A table of transverse speed of sound, Poisson's ratio and minimum optical phonon frequency for crystals that contain lutetium

We calculated the transverse speed of sound, Poisson's ratio and minimum optical phonon frequency of 14 crystals that contain lutetium with SevenNet-0, using SevenNet. The results are shown in the table below. The mean atomic mass is not a result of the calculations. It follows directly from the chemical formula.

```
crystal              transverse speed of sound (km/s)  Poisson's ratio  mean atomic mass (u)  min. optical phonon at Γ (cm⁻¹)
Lu2Hf2O7 (Fd-3m)                                  3.1             0.28                    74                            −50.7
LuYV2O8 (I-4)                                     3.0             0.34                    41                            109.6
LuYO2F2 (R3m)                                     3.0             0.30                    56                            111.3
LuYO3 (R32)                                       3.0             0.31                    62                            119.3
LaLu5Al2O12 (Cm)                                  2.7             0.31                    63                             63.8
LuScTa2O8 (Cm)                                    2.6             0.36                    59                             71.5
Lu2HfSiO7 (Cm)                                    2.5             0.33                    61                             77.5
LuYO3 (P3m1)                                      2.1             0.39                    62                            110.4
LuGaAg2O4 (C2/m)                                  2.1             0.38                    66                             61.3
LuScAl2Se6 (P2_1/c)                               2.1             0.32                    75                             10.7
LuGaO3 (Cm)                                       2.0             0.29                    59                             77.8
LaLuCu2O4 (C2/m)                                  2.0             0.39                    63                             66.8
LuAg2RuO4 (C2/m)                                  1.9             0.39                    69                             60.6
LuPtBi (P4_2/mmc)                                 1.3             0.39                   193                             56.8
```

In this table, a higher Poisson's ratio mostly comes with a lower transverse speed of sound. We should read this as a tendency, since not every pair of crystals follows it. We can see an exception when we compare LuYV2O8 with LuGaO3. LuYV2O8 has the higher Poisson's ratio (0.34 against 0.29), and yet its transverse speed of sound of 3.0 km/s is higher than the 2.0 km/s of LuGaO3. We find another exception in LuScTa2O8 and LuScAl2Se6. Although the Poisson's ratio is higher for LuScTa2O8 (0.36) than for LuScAl2Se6 (0.32), the transverse speed of sound of LuScTa2O8, 2.6 km/s, is higher than that of LuScAl2Se6, which is 2.1 km/s. Some frequencies in the table are listed as negative. This is the usual way to show an imaginary frequency, and it means the structure in this form is not stable.